## Crystals that contain zinc: band gaps

Calculated with DD-RSH-CAM in the unnamed plane-wave code, the band gaps of 9 crystals that contain zinc are listed here. Structures come from an earlier relaxation with r2SCAN. Unlike the other columns, mean atomic mass is taken from the formula, not calculated.

```json
[
  {"crystal": "ZnAlNO", "structure": "Pmc2_1", "band gap (eV)": 4.522, "mean atomic mass (u)": 30.59},
  {"crystal": "ZrZnN2", "structure": "P3m1", "band gap (eV)": 3.456, "mean atomic mass (u)": 46.15},
  {"crystal": "MgZn3SeS3", "structure": "R3m", "band gap (eV)": 3.870, "mean atomic mass (u)": 49.45},
  {"crystal": "ZnGeP2", "structure": "I-42d", "band gap (eV)": 1.874, "mean atomic mass (u)": 49.99},
  {"crystal": "Zn4SeS3", "structure": "Pmm2", "band gap (eV)": 3.554, "mean atomic mass (u)": 54.58},
  {"crystal": "ZnBeTeSe", "structure": "P1", "band gap (eV)": 2.912, "mean atomic mass (u)": 70.24},
  {"crystal": "ZnBeTe2", "structure": "R3m", "band gap (eV)": 2.842, "mean atomic mass (u)": 82.40},
  {"crystal": "ZnTe", "structure": "zinc blende", "band gap (eV)": 2.576, "mean atomic mass (u)": 96.49},
  {"crystal": "ZnPbTe2", "structure": "P-4m2", "band gap (eV)": 0.836, "mean atomic mass (u)": 131.94}
]
```

A higher mean atomic mass tends to go with a smaller band gap, with some exceptions. ZnBeTeSe and ZnGeP2 go against this tendency. The mean atomic mass of ZnBeTeSe is 70.24 u and that of ZnGeP2 is 49.99 u, but the band gap of ZnBeTeSe, 2.912 eV, is larger than that of ZnGeP2, 1.874 eV. Averaged over the 4 crystals that contain tellurium, the band gap is 2.292 eV, against 3.455 eV for the rest.